The numbers below are calculated, not measured. They give maximum zone-centre phonon frequency without LO shift and minimum direct gap for 8 crystals of three elements, from r2SCAN+D3(BJ) runs in the unnamed code.

| crystal | max. phonon at Γ, no LO shift (cm⁻¹) | minimum direct gap (eV) |
|---|---|---|
| GeSeS (P2/m) | 359.56 | 0.432 |
| C4S3Br4 (P-1) | 1409.51 | 1.610 |
| ScAuO2 (R-3m) | 675.99 | 2.250 |
| Sc2InN3 (P-3m1) | 641.45 | 2.483 |
| AlAgO2 (P6_3/mmc) | 816.53 | 3.051 |
| ScTaO4 (P-4m2) | 696.11 | 3.443 |
| YInO3 (R32) | 599.06 | 3.460 |
| ScNbO4 (P2/c) | 827.17 | 4.083 |

Of all these crystals, ScNbO4 has the largest minimum direct gap and GeSeS the smallest. The values are 4.083 eV and 0.432 eV. I looked for a relation between maximum zone-centre phonon frequency without LO shift and minimum direct gap. In this table there isn't a clear one. Of these crystals, 5 contain oxygen. Their mean minimum direct gap is 3.257 eV, against 1.508 eV for the rest.